Computed Young's modulus, mean nearest-neighbour distance and bulk modulus across crystals that contain zinc

Below are 18 crystals that contain zinc with their Young's modulus, mean nearest-neighbour distance and bulk modulus, as calculated using UPET with PET-MAD-S 1.6+D3(BJ).

| crystal | structure | Young's modulus (GPa) | mean nearest-neighbour distance (Å) | bulk modulus (GPa) |
|---|---|---|---|---|
| ZnIn2Se4 | Aem2 | 51 | 2.5124 | 36.5 |
| Zn2Cd2TeS3 | Pmm2 | 59 | 2.4356 | 61.4 |
| MgZn3F8 | Immm | 119 | 1.9939 | 113.2 |
| MgZnSiGeN4 | P1 | 269 | 1.8424 | 181.8 |
| Ba5Sr3Zn4S12 | Pm | 74 | 2.5880 | 49.5 |
| ZnCd2Te3 | Cmc2_1 | 41 | 2.6931 | 42.9 |
| Zn2Cd2TeSe2S | P3 | 51 | 2.4812 | 54.7 |
| ZnSnSe2 | R3m | 45 | 2.5415 | 29.9 |
| Zn2Cd2SiGeS8 | C2/m | 72 | 2.3662 | 83.6 |
| Zn2Cd2SeS3 | Pmm2 | 60 | 2.4231 | 65.7 |
| Zn3CdSeS3 | P3m1 | 70 | 2.3522 | 69.0 |
| ZnAlPS | R3m | 107 | 2.3077 | 78.9 |
| Zn2BeHg3Se6 | Cm | 55 | 2.4256 | 55.7 |
| ZnCd3Br2Cl6 | P3m1 | 29 | 2.6240 | 23.6 |
| Rb2BaZnF6 | P4/mmm | 42 | 2.3361 | 42.6 |
| Zn2BrCl3 | P3m1 | 35 | 2.4876 | 26.7 |
| BaSr7Zn4S12 | Pm | 80 | 2.5560 | 53.4 |
| ZnCdHg8S10 | C222 | 36 | 2.4955 | 59.3 |

At the top of the mean nearest-neighbour distance range sits ZnCd2Te3 with 2.6931 Å. At the bottom is MgZnSiGeN4 with 1.8424 Å. Mean nearest-neighbour distance and bulk modulus tend to move in opposite directions here, with some exceptions.

Against the tendency, ZnCdHg8S10 shows a larger mean nearest-neighbour distance than Rb2BaZnF6 (2.4955 Å vs. 2.3361 Å), while its bulk modulus is higher (59.3 GPa vs. 42.6 GPa). Likewise, Ba5Sr3Zn4S12 shows a larger mean nearest-neighbour distance than Zn2BrCl3 (2.5880 Å vs. 2.4876 Å), while its bulk modulus is higher (49.5 GPa vs. 26.7 GPa).